The table lists the work function and density of states near the Fermi level of 10 films that contain titanium, calculated with r2SCAN+SOC in the unnamed plane-wave code. All structures had been relaxed with r2SCAN first.

<table>
<tr><th>crystal</th><th>crystal structure</th><th>film</th><th>work function (eV)</th><th>DOS within 0.2 eV of the Fermi level (states/eV per atom)</th></tr>
<tr><td>ZrTiN2(110)</td><td>P4/mmm</td><td>4.4 Å</td><td>2.5</td><td>0.534</td></tr>
<tr><td>Ti2Pd(101)</td><td>I4/mmm</td><td>14.7 Å</td><td>3.2</td><td>0.858</td></tr>
<tr><td>Zr3Ti3SiGe2(10-10)</td><td>P-62m</td><td>18.2 Å</td><td>3.5</td><td>0.729</td></tr>
<tr><td>TiNb2Mo3(101)</td><td>P4/mmm</td><td>12.0 Å</td><td>3.6</td><td>1.033</td></tr>
<tr><td>TiWO4(100)</td><td>I-4m2</td><td>7.8 Å</td><td>3.6</td><td>0.148</td></tr>
<tr><td>TiSe(11-20)</td><td>NiAs type</td><td>5.0 Å</td><td>3.9</td><td>0.936</td></tr>
<tr><td>Ti2SiGe(010)</td><td>C2/m</td><td>7.3 Å</td><td>4.0</td><td>0.679</td></tr>
<tr><td>Ti2MoGe2(100)</td><td>P4/mbm</td><td>13.2 Å</td><td>4.3</td><td>0.677</td></tr>
<tr><td>Ti3Sn(10-10)</td><td>P6_3/mmc</td><td>5.1 Å</td><td>4.5</td><td>1.749</td></tr>
<tr><td>TiGa3(111)</td><td>Cu3Au type</td><td>6.8 Å</td><td>4.5</td><td>0.523</td></tr>
</table>

In this table, work function and density of states near the Fermi level show no clear relation.